## Electron affinity, band gap and ionisation energy of films that contain aluminium

The table below lists the electron affinity, band gap and ionisation energy of 9 films that contain aluminium. All values were calculated with PBE in Quantum ESPRESSO 7.5.

| crystal | crystal structure | film | electron affinity (eV) | band gap (eV) | ionisation energy (eV) |
|---|---|---|---|---|---|
| AlGa2P2N(100) | Imm2 | 5.5 Å | 4.72 | 0.34 | 5.065 |
| Al2Ga3As4P(11-20) | R3m | 6.0 Å | 4.84 | 0.39 | 5.227 |
| Al2Ga2PN3(11-20) | P3m1 | 8.3 Å | 3.86 | 0.80 | 4.654 |
| GaAlAs2(11-20) | – | 10 Å, As at the surface | 4.29 | 0.84 | 5.132 |
| InAlN2(100) | Pna2_1 | 14.4 Å | 4.32 | 0.93 | 5.241 |
| Sc3AlInN5(010) | Imm2 | 6.8 Å | 2.78 | 1.24 | 4.015 |
| AlInS3(11-20) | R3c | 9.5 Å | 4.82 | 1.36 | 6.185 |
| AlP(10-10) | wurtzite | 6.7 Å | 3.90 | 1.85 | 5.757 |
| NbAlO4(001) | C2/m | 6.2 Å | 3.15 | 3.66 | 6.807 |

There is a general tendency for the band gap and the ionisation energy to rise together, so a larger band gap usually comes with a higher ionisation energy. Sc3AlInN5(010) and Al2Ga3As4P(11-20) go against this tendency. Sc3AlInN5(010) has the larger band gap of the two (1.24 eV against 0.39 eV), but its ionisation energy (4.015 eV) is lower than that of Al2Ga3As4P(11-20) (5.227 eV). NbAlO4(001) has the largest band gap in the table (3.66 eV), while the smallest band gap belongs to AlGa2P2N(100) (0.34 eV).